Table of longitudinal speed of sound and transverse speed of sound, crystals that contain iron

Calculated longitudinal speed of sound and transverse speed of sound for 9 crystals that contain iron follow. Method: HSE06, program: unnamed code.

```
crystal            longitudinal speed of sound (km/s)  transverse speed of sound (km/s)
FeSn (CsCl type)                                  4.6                              1.79
FeCoRuGe (F-43m)                                  5.9                              3.03
V2FeW (Heusler)                                   6.2                              3.39
FeCo2Ge (Heusler)                                 6.2                              3.47
CaYFe2O5 (P4/mmm)                                 6.9                              3.57
SrYFe2O5 (P4/mmm)                                 6.7                              3.65
V2FeMo (Heusler)                                  7.1                              3.91
V2CrFe (Heusler)                                  7.8                              4.36
FeSi2 (P4/mmm)                                    9.0                              5.40
```

Longitudinal speed of sound ranges from 4.6 km/s for FeSn to 9.0 km/s for FeSi2. Crystals with a higher transverse speed of sound mostly have a higher longitudinal speed of sound as well. Compare SrYFe2O5 and CaYFe2O5: transverse speed of sound is 3.65 km/s and 3.57 km/s, longitudinal speed of sound is 6.7 km/s and 6.9 km/s. So SrYFe2O5 has the higher transverse speed of sound but the lower longitudinal speed of sound.